## Transverse speed of sound, longitudinal speed of sound, Poisson's ratio and density in a set of crystals that contain selenium

The transverse speed of sound, longitudinal speed of sound, Poisson's ratio and density shown here for 9 crystals that contain selenium were obtained by calculation, with Stillinger-Weber as the method and LAMMPS 22 Jul 2025 as the program.

| crystal | structure | transverse speed of sound (km/s) | longitudinal speed of sound (km/s) | Poisson's ratio | density (g/cm³) |
|---|---|---|---|---|---|
| Zn3TeSeS | P3m1 | 2.65 | 5.277 | 0.3311 | 5.1 |
| Zn3Cd5Te2Se2S4 | Cm | 2.51 | 4.535 | 0.2794 | 5.2 |
| Zn2Cd2Se3S | Fmm2 | 2.48 | 4.512 | 0.2839 | 5.3 |
| ZnCd3TeSe2S | Amm2 | 2.30 | 4.177 | 0.2828 | 5.5 |
| ZnCd3Se4 | Pm | 2.35 | 4.182 | 0.2682 | 5.7 |
| CdSe | zinc blende | 2.33 | 4.072 | 0.2556 | 5.7 |
| Cd4Te3Se | P-4m2 | 1.94 | 3.565 | 0.2904 | 5.9 |
| Cd7HgSe8 | P3m1 | 2.20 | 3.909 | 0.2667 | 6.1 |
| Cd2HgTe2Se | Imm2 | 1.74 | 3.305 | 0.3089 | 6.6 |

No crystal in the table exceeds Cd2HgTe2Se in density, which reaches 6.6 g/cm³ there, and none falls below Zn3TeSeS, at 5.1 g/cm³. If we compare the longitudinal speed of sound with the density, the one generally rises as the other falls, though not in every case. The tendency does not always hold. For ZnCd3Se4 the longitudinal speed of sound is 4.182 km/s, for ZnCd3TeSe2S it is 4.177 km/s. The density of ZnCd3Se4 is 5.7 g/cm³, which is higher than the 5.5 g/cm³ of ZnCd3TeSe2S.